### Surface energy, work function, mean nearest-neighbour distance and density of states near the Fermi level, films that contain tantalum

For 8 films that contain tantalum, surface energy, work function, mean nearest-neighbour distance and density of states near the Fermi level as calculated with r2SCAN using the unnamed plane-wave code.

\begin{tabular}{lrrrrrr}
\hline
crystal & crystal structure & film & surface energy (J/m²) & work function (eV) & mean nearest-neighbour distance (Å) & DOS within 0.2 eV of the Fermi level (states/eV per atom) \\
\hline
TaW(010) & Cmmm & 11.6 Å & 2.918 & 4.9 & 2.7450 & 0.76 \\
TaPd8(100) & I4/mmm & 4.1 Å & 1.950 & 4.6 & 2.6526 & 1.16 \\
Ta2BP(11-20) & R-3m & 5.0 Å & 2.584 & 4.5 & 2.2909 & 0.53 \\
TiTaAl4(010) & Amm2 & 5.8 Å & 1.957 & 4.3 & 2.7481 & 0.53 \\
Hf2TaSi2(100) & P4/mbm & 13.6 Å & 2.806 & 4.0 & 2.5739 & 0.63 \\
TaMoCN(11-20) & P-6m2 & 5.4 Å & 1.121 & 3.9 & 2.0975 & 0.27 \\
TiTaC2(11-20) & R-3m & 9.3 Å & 3.801 & 3.9 & 2.1205 & 0.36 \\
Ta8W(100) & I4/mmm & 19.6 Å & 2.694 & 3.8 & 2.7786 & 0.91 \\
\hline
\end{tabular}

Mean nearest-neighbour distance is largest for Ta8W(100) (2.7786 Å) and smallest for TaMoCN(11-20) (2.0975 Å). Crystals with a larger mean nearest-neighbour distance mostly have a higher density of states near the Fermi level. TiTaAl4(010) and TaPd8(100) go against this. TiTaAl4(010) has the larger mean nearest-neighbour distance (2.7481 Å against 2.6526 Å) but a lower density of states near the Fermi level (0.53 states/eV per atom against 1.16 states/eV per atom).